## Mean nearest-neighbour distance and surface energy computed for a set of films with (100) faces

We ran PET-OMAD-S calculations in UPET on 16 films with (100) faces and collected their mean nearest-neighbour distance and surface energy in the table below.

\begin{tabular}{lrrrr}
\hline
crystal & crystal structure & film & mean nearest-neighbour distance (Å) & surface energy (J/m²) \\
\hline
VWN2(100) & Imm2 & 9.8 Å & 2.0539 & 2.9 \\
TiAl3(100) & I4/mmm & 7.6 Å & 2.6801 & 1.9 \\
Hf2TaC3(100) & C2/m & 20.4 Å & 2.2217 & 1.9 \\
TiAl2(100) & Cmmm & 3.9 Å & 2.7146 & 1.9 \\
GaAlN2(100) & Pca2\_1 & 5.5 Å & 1.8149 & 1.8 \\
Al2NiPt(100) & Pmn2\_1 & 8.2 Å & 2.4579 & 1.8 \\
AlGa4P5(100) & I-4 & 13.1 Å & 2.3586 & 1.3 \\
Ga4InP5(100) & Imm2 & 5.9 Å & 2.3514 & 0.9 \\
Al5AsP4(100) & Imm2 & 3.9 Å & 2.3090 & 0.8 \\
BaAl4(100) & I4/mmm & 13.6 Å & 2.8284 & 0.8 \\
Al3Sb2P(100) & I-4m2 & 6.4 Å & 2.5051 & 0.7 \\
PdF4(100) & I4\_1md & 13.2 Å & 1.8898 & 0.6 \\
AlGa2SbAs2(100) & Imm2 & 6.3 Å & 2.4894 & 0.6 \\
Al2In3As5(100) & Imm2 & 6.3 Å & 2.5214 & 0.6 \\
AlIn2Sb3(100) & I-4m2 & 6.9 Å & 2.7444 & 0.5 \\
CuBiTeO(100) & P4/nmm & 8.0 Å & 2.3285 & 0.4 \\
\hline
\end{tabular}

Do not look for a trend between the surface energy and the mean nearest-neighbour distance here, because the table does not show one. Of all the entries, VWN2(100) has the highest surface energy, at 2.9 J/m², and CuBiTeO(100) has the lowest, at 0.4 J/m². Split the table in two: the 3 crystals that contain antimony average 0.6 J/m² in surface energy, and the rest average 1.4 J/m².